**Crystals of two elements: band gap, elastic constant C11 and elastic constant C44**

The band gap, elastic constant C11 and elastic constant C44 of 6 crystals of two elements in this table come from PBEsol calculations in ABINIT 10.8.3.

```
crystal,band gap (eV),C11 (GPa),C44 (GPa)
Hf4O (Pm-3m),0.00,237.13,101.7
AlCu (CsCl type),0.00,123.09,53.7
Na2O (Pn-3m),0.67,27.16,14.5
ZnSe (zinc blende),1.24,89.99,40.5
Li2Te (antifluorite),2.33,48.14,21.3
LiI (wurtzite),4.31,22.13,4.3
```

The elastic constant C11 and the band gap tend to move in opposite directions: a higher elastic constant C11 mostly comes with a smaller band gap. Compare ZnSe and Na2O: the elastic constant C11 is higher for ZnSe (89.99 GPa, against 27.16 GPa), but the band gap is larger (1.24 eV, against 0.67 eV).